## Calculated elastic constant C44, Debye temperature and density of crystals that contain indium

The table summarizes PBEsol results from GPAW 26.7.0 for the elastic constant C44, Debye temperature and density of 6 crystals that contain indium.

```
crystal,C44 (GPa),elastic Debye temperature (K),density (g/cm³)
Al2InSb3 (I-4m2),33.4,247,4.813
K2NaInF6 (Fm-3m),16.5,337,3.477
InN (zinc blende),80.5,371,6.930
InN (wurtzite),47.8,374,6.940
LiInSi (half-Heusler),47.9,389,4.184
InFe3C (Pm-3m),87.2,522,8.735
```

At one end of the range sits InFe3C, with a density of 8.735 g/cm³. At the other end is K2NaInF6, with 3.477 g/cm³. The elastic constant C44 and the density tend to rise together, with a higher elastic constant C44 generally accompanied by a higher density. Not every crystal follows this pattern. Compare InN (zinc blende) and InN (wurtzite), whose elastic constant C44 values are 80.5 GPa and 47.8 GPa, respectively. Although the elastic constant C44 of InN (zinc blende) is higher, its density (6.930 g/cm³) is lower than that of InN (wurtzite) (6.940 g/cm³). Although InN (wurtzite) and LiInSi are almost identical in elastic constant C44 (47.8 GPa versus 47.9 GPa), they differ noticeably in density (6.940 g/cm³ versus 4.184 g/cm³).